Calculated effective electron mass, band gap and effective hole mass of crystals of four elements

The table below lists the effective electron mass, band gap and effective hole mass of 14 crystals of four elements, as they were calculated with PBE+D3 in SIESTA. Before these calculations, the structures had been relaxed with a different method, PBEsol.

| crystal | electron mass (mₑ) | band gap (eV) | hole mass (mₑ) |
|---|---|---|---|
| Ga6SbAs2P3 (Cm) | 0.103 | 0.34 | 0.2 |
| Ga3SbAsP (Cm) | 0.058 | 0.34 | 0.1 |
| Ga3SbAsP (Imm2) | 0.045 | 0.44 | 0.1 |
| Al2GaInSb4 (Cm) | 0.045 | 0.54 | 0.1 |
| BeSiCO (Amm2) | 0.296 | 0.64 | 0.8 |
| GaBSbAs (R3m) | 0.297 | 0.78 | 0.2 |
| MgHg2PbS4 (P3m1) | 0.165 | 0.79 | 0.3 |
| Al3In2As4P (Imm2) | 0.088 | 0.98 | 0.4 |
| Al3In2As3P2 (Imm2) | 0.334 | 1.03 | 0.4 |
| MgCd4Se4S (Imm2) | 0.108 | 1.10 | 0.3 |
| Mg2Cd2HgS5 (R3m) | 0.156 | 1.17 | 0.4 |
| Al3Ga2As3P2 (Imm2) | 0.234 | 1.45 | 0.2 |
| SiGe2SnO8 (Immm) | 0.258 | 1.76 | 1.3 |
| Mg2SiGeN4 (P2_1) | 0.303 | 3.52 | 1.6 |

Crystals that contain silicon, of which there were 3, had a mean effective electron mass of 0.286 mₑ, compared with 0.148 mₑ for all others. The effective electron mass and the effective hole mass went largely together: a larger effective electron mass usually came with a larger effective hole mass. An exception was found in GaBSbAs and Al3In2As4P. Although the effective electron mass was larger for GaBSbAs (0.297 mₑ) than for Al3In2As4P (0.088 mₑ), the effective hole mass of GaBSbAs was smaller: 0.2 mₑ against 0.4 mₑ. The comparison of Al3In2As3P2 with SiGe2SnO8 gave one more exception. In spite of the larger effective electron mass of Al3In2As3P2, 0.334 mₑ compared with 0.258 mₑ, its effective hole mass of 0.4 mₑ was smaller than the 1.3 mₑ of SiGe2SnO8.

As a rule, PBE+D3 underestimates band gaps compared with measurement.